# Point defects in crystals that contain sulfur: change in volume per atom and distance to the site's neighbours

For 13 point defects in crystals that contain sulfur we now have change in volume per atom and distance to the site's neighbours, calculated at the PET-OMat-S+D3(BJ) level in UPET. They are all in the table.

```
crystal,crystal structure,defect,change in volume (%),mean distance to neighbours (Å)
BPS4,I222,"25% Ge, +2.4% biaxial strain in the (001) plane",-1.438,2.22
TiPb2S6,P-3m1,16.7% N,-9.404,2.31
Ga4TeSe2S,P3m1,"Si-doped, cell of 32 atoms",-0.307,2.39
W3MoSe4S4,P-6m2,8.33% P,-0.511,2.44
WMoTe2S2,P3m1,"Cl-doped, cell of 24 atoms",0.698,2.48
PtSnSe2S2,P3m1,"Nb-doped, cell of 24 atoms",-0.208,2.55
SnSeS,P-3m1,25% Ta,-3.841,2.58
GaIn3Se2S2,P3m1,"Cd-doped, −3% biaxial strain in the (0001) plane, cell of 32 atoms",-0.792,2.59
NbS3,P-1,25% Zr,2.034,2.61
Hf5Se4S6,P3m1,"Y-doped, cell of 45 atoms",0.768,2.69
Lu4S5O,C2,20% As,2.426,2.84
Cd5Te2Se2S,R3m,20% In,2.597,2.87
In4Se3S,P3m1,8.33% Bi,1.906,2.87
```

On the whole, crystals with a larger distance to the site's neighbours also have a larger change in volume per atom, though not every pair follows this. SnSeS with 25% Ta and Si-doped Ga4TeSe2S don't fit this. The distance to the site's neighbours of SnSeS with 25% Ta is larger (2.58 Å vs. 2.39 Å), but its change in volume per atom of -3.841 % is smaller than the -0.307 % of Si-doped Ga4TeSe2S.